Table of band gaps for crystals that contain oxygen

For 15 crystals that contain oxygen, I calculated the band gaps with LDA in GPAW. The results are in the table below. The structures were not relaxed in these calculations but had been relaxed with PBE before. The mean atomic mass in the table is not a result of the calculations. It follows directly from the formula.

| crystal | structure | mean atomic mass (u) | band gap (eV) |
|---|---|---|---|
| TaBiO4 | P-4m2 | 75.7 | 1.06 |
| ZrHfS3O | Amm2 | 63.6 | 0.00 |
| PbTiO3 | P4mm | 60.6 | 1.84 |
| Rb8NbGaO8 | C2/m | 54.1 | 0.00 |
| Zn2CdO3 | P3m1 | 48.5 | 0.00 |
| WMoO6 | Cmm2 | 47.0 | 1.06 |
| ZnGeO2 | Cmc2_1 | 42.5 | 1.24 |
| Sr2ZrTiO6 | I4/m | 41.0 | 2.55 |
| ZrTiGe2O6 | Amm2 | 38.0 | 2.50 |
| Sc2AlGa3In2O12 | R3 | 37.4 | 2.71 |
| SnSiO4 | I4_1md | 35.1 | 2.05 |
| GeO2 | P3_221 | 34.9 | 3.09 |
| Mg3Zn5O8 | C2 | 33.0 | 1.60 |
| MgGeO3 | I4/mcm | 29.0 | 2.08 |
| TiO2 | P3_121 | 26.6 | 3.14 |

The mean atomic mass and the band gap tend to move in opposite directions: crystals with a higher mean atomic mass mostly show a smaller band gap. An exception can be seen in Sr2ZrTiO6, whose mean atomic mass (41.0 u) is higher than that of Mg3Zn5O8 (33.0 u), while its band gap (2.55 eV) is larger than that of Mg3Zn5O8 (1.60 eV). The 4 crystals that contain titanium have a mean band gap of 2.51 eV, the others one of 1.35 eV.

It should be kept in mind that LDA usually underestimates band gaps compared with measurement.